### Data brief: elastic constant C13, minimum optical phonon frequency, bulk modulus and maximum zone-centre phonon frequency without LO shift of crystals that contain platinum

Below are elastic constant C13, minimum optical phonon frequency, bulk modulus and maximum zone-centre phonon frequency without LO shift of 11 crystals that contain platinum. None of the values is measured. They were computed in MACE 0.3.16 with MACE-MPA-0.

```
crystal     structure  C13 (GPa)  min. optical phonon at Γ (cm⁻¹)  bulk modulus (GPa)  max. phonon at Γ, no LO shift (cm⁻¹)
CoPt2RuSi8       P4mm        149                               31              147.85                                349.04
PtPb        NiAs type         57                               66               80.95                                133.97
NiPd2PtSi4       P4mm        124                               71              168.07                                358.87
FeCo2Pt2       I4/mmm        197                               65              210.16                                213.20
MnFePd9Pt        P3m1         99                               69              160.73                                211.43
PdPt5Si5Ge       Pmm2        127                               43              178.01                                369.70
MnFe7Ni5Pt       P4mm        136                               42              174.47                                245.96
MnFePt6        P4/mmm        192                               79              237.74                                209.55
Fe3PdPt          P4mm        154                               51              173.66                                234.00
Al2CoPt        P4/mmm        176                              103              195.29                                324.57
Fe3Ni4Pt         R-3m        118                               96              190.88                                268.45
```

- The bulk modulus and the elastic constant C13 tend to rise together. Crystals with a higher bulk modulus mostly have a higher elastic constant C13.
- Compare Fe3Ni4Pt with CoPt2RuSi8. The bulk modulus of Fe3Ni4Pt is higher, at 190.88 GPa against 147.85 GPa. The elastic constant C13 of Fe3Ni4Pt is lower, at 118 GPa against 149 GPa. This breaks the trend.
- For elastic constant C13, FeCo2Pt2 leads with 197 GPa. PtPb comes last with 57 GPa.
- Split the table by whether the crystals contain cobalt. The 3 that do average 174 GPa in elastic constant C13. The rest average 126 GPa.